Computed with rev-vdW-DF2 (VASP): outward shift of the neighbours and density of states near the Fermi level for 13 point defects in crystals that contain sulfur.

```
crystal      crystal structure                                                      defect  mean outward shift of neighbours (Å)  DOS within 0.4 eV of the Fermi level (states/eV per atom)
TaMo3Se4S4                P3m1           Mo-on-Se antisite (site 2 of 4), cell of 36 atoms                                -0.229                                                      0.319
VMoSe2S2                 P-6m2                          Mo-on-S antisite, cell of 24 atoms                                -0.180                                                      0.519
TaCrS4                   P-6m2                         Cr-on-Ta antisite, cell of 24 atoms                                -0.093                                                      0.404
Pt3Te2Se2S2               P3m1           Pt-on-Te antisite (site 2 of 2), cell of 36 atoms                                -0.092                                                      0.303
TaMoSe2S2                P-6m2                                Se vacancy, cell of 23 atoms                                -0.045                                                      0.474
Ti2SnS6                  P-31m                                Ti vacancy, cell of 26 atoms                                -0.011                                                      0.201
NbMoSe3S                  P3m1           Mo-on-Se antisite (site 3 of 3), cell of 24 atoms                                -0.003                                                      0.296
ZrTiSe2S2                P-3m1                                Se vacancy, cell of 23 atoms                                 0.024                                                      0.528
TiWMoS6                   P3m1                                 W vacancy, cell of 35 atoms                                 0.025                                                      0.404
NbMo3Se4S4                  Pm  Nb-on-Mo antisite (next to 3 S and 3 Se), cell of 24 atoms                                 0.034                                                      0.376
NbWS4                    P-6m2                                 W vacancy, cell of 23 atoms                                 0.044                                                      0.677
PdSeS                   Pca2_1                                Pd vacancy, cell of 23 atoms                                 0.050                                                      0.277
TiMoTe2S2                P-6m2                         Te-on-Ti antisite, cell of 24 atoms                                 0.182                                                      0.503
```

At 0.677 states/eV per atom, the density of states near the Fermi level of the W vacancy in NbWS4 is the highest here. The density of states near the Fermi level of the Ti vacancy in Ti2SnS6, 0.201 states/eV per atom, is the lowest. I see no consistent link between the density of states near the Fermi level and the outward shift of the neighbours in these data.